Elastic constant C12, elastic constant C11, shear modulus and Poisson's ratio for a set of crystals that contain titanium

I ran PBEsol calculations in the unnamed plane-wave code for 11 crystals that contain titanium. The table gives the resulting elastic constant C12, elastic constant C11, shear modulus and Poisson's ratio for each of them.

```
crystal              C12 (GPa)  C11 (GPa)  shear modulus (GPa)  Poisson's ratio
ZrTi3Ge2 (I4mm)            131     176.41                   62            0.300
Ti2Al9Ni2Cu2 (P3m1)         83     194.93                   64            0.264
TiMnRhGe (F-43m)           152     377.88                  108            0.294
Ti2VPt (Heusler)           130     291.75                   70            0.330
YTiGa (P4/nmm)              76     116.46                   37            0.300
Hf4TiN5 (I4/mmm)           229     512.30                  177            0.241
Ti2RuMo (P4/mmm)           158     341.54                   82            0.326
TiSnPb2O6 (P4mm)            82     264.53                   53            0.308
TiTa4Mo5 (P4/mmm)          165     358.96                   64            0.374
MgTiN2 (P3m1)              172     311.82                   33            0.417
TiTa2VC4 (P4/mmm)          122     717.73                  231            0.208
```

Of all entries, TiTa2VC4 has the highest shear modulus, at 231 GPa, and MgTiN2 the lowest, at 33 GPa. A higher elastic constant C11 tends to come with a higher shear modulus here, although the pattern is not strict. Among the exceptions I count MgTiN2 and ZrTi3Ge2. Here the crystal with the higher elastic constant C11, MgTiN2 (311.82 GPa against 176.41 GPa), has the lower shear modulus (33 GPa against 62 GPa).